Crystals that contain indium: calculated density and Debye temperature

We used SIESTA 5.4.2 with LDA to calculate the density and Debye temperature of 7 crystals that contain indium, and the table summarizes what came out.

| crystal | density (g/cm³) | elastic Debye temperature (K) |
|---|---|---|
| InAgTeSe (I2_12_12_1) | 6.1 | 164.0 |
| InTe (I4/mcm) | 6.8 | 172.0 |
| GaInBiAs (R3m) | 6.6 | 205.0 |
| GaInSb2 (R3m) | 5.7 | 222.1 |
| InS (Pnnm) | 5.5 | 236.8 |
| In3As2P (I-4m2) | 5.4 | 259.8 |
| Y2GaInN4 (P2/m) | 7.0 | 461.6 |

No consistent trend links the density to the Debye temperature in these data. Of all the crystals listed, Y2GaInN4 has the highest density (7.0 g/cm³) and In3As2P the lowest (5.4 g/cm³).

The densities here are likely slightly too high, since LDA usually gives volumes slightly smaller than measured. Calculations of this kind do not show whether all of these crystals can be made, and some of them exist only on paper.